**Substitution energy, density of states near the Fermi level and distance to the site's neighbours for a set of lanthanum-doped crystals**

For this exercise we computed the substitution energy, density of states near the Fermi level and distance to the site's neighbours of 7 lanthanum-doped crystals with PBEsol, using VASP 6.6.1, and collected the results in the following table.

```
crystal   crystal structure                      defect  substitution energy (eV)  DOS within 0.4 eV of the Fermi level (states/eV per atom)  mean distance to neighbours (Å)
YB6                   Pm-3m  La-doped, cell of 56 atoms                    -1.133                                                       0.12                           3.0075
BaSrSi4                P2/m  La-doped, cell of 24 atoms                    -0.570                                                       0.33                           3.1415
YRu2Si2              I4/mmm  La-doped, cell of 25 atoms                     0.279                                                       0.52                           3.2288
YOs2               P6_3/mmc  La-doped, cell of 36 atoms                     0.962                                                       0.94                           3.1731
Y2PN                   R-3m  La-doped, cell of 28 atoms                     0.752                                                       0.16                           2.7059
Lu2Al8Co             P4/mmm  La-doped, cell of 33 atoms                     0.663                                                       0.32                           2.9983
SrPd5                P6/mmm  La-doped, cell of 36 atoms                    -1.338                                                       0.82                           3.3088
```

As a rule, though not without exceptions, the crystals whose density of states near the Fermi level is higher are also those whose distance to the site's neighbours is larger. Contrary to this tendency, La-doped YOs2 has a higher density of states near the Fermi level than La-doped YRu2Si2 (0.94 states/eV per atom against 0.52 states/eV per atom), while its distance to the site's neighbours is smaller (3.1731 Å against 3.2288 Å). As for the distance to the site's neighbours, the two ends of the range are marked by La-doped SrPd5 with 3.3088 Å and by La-doped Y2PN with 2.7059 Å. The defects are taken to be neutral, with energies given for atoms exchanged with the pure elements.